Comparing density and volume per atom across crystals of space group C2/c

I calculated the density and volume per atom of 6 crystals of space group C2/c with HSE06+D3. The program used was VASP 6.6.1. The results are collected in the table. The mean atomic mass follows from the formula alone. No calculation was needed for it.

```
crystal  density (g/cm³)  volume per atom (Å³)  mean atomic mass (u)
HgO               10.415                  17.3                 108.3
SiTe2              4.332                  36.2                  94.4
RuO4               3.347                  16.4                  33.0
SiF4               2.288                  15.1                  20.8
CF4                2.178                  13.2                  17.6
FeC5O5             1.861                  15.9                  17.8
```

The columns for volume per atom and mean atomic mass show a trend. The mean atomic mass mostly increases as the volume per atom increases. The trend does not hold for SiTe2 and HgO. SiTe2 has a volume per atom of 36.2 Å³, while HgO has 17.3 Å³. However, SiTe2 has a mean atomic mass of 94.4 u, which is lower than the 108.3 u of HgO. The table spans values of the volume per atom from 13.2 Å³ to 36.2 Å³. The top value is found for SiTe2. The bottom value is found for CF4.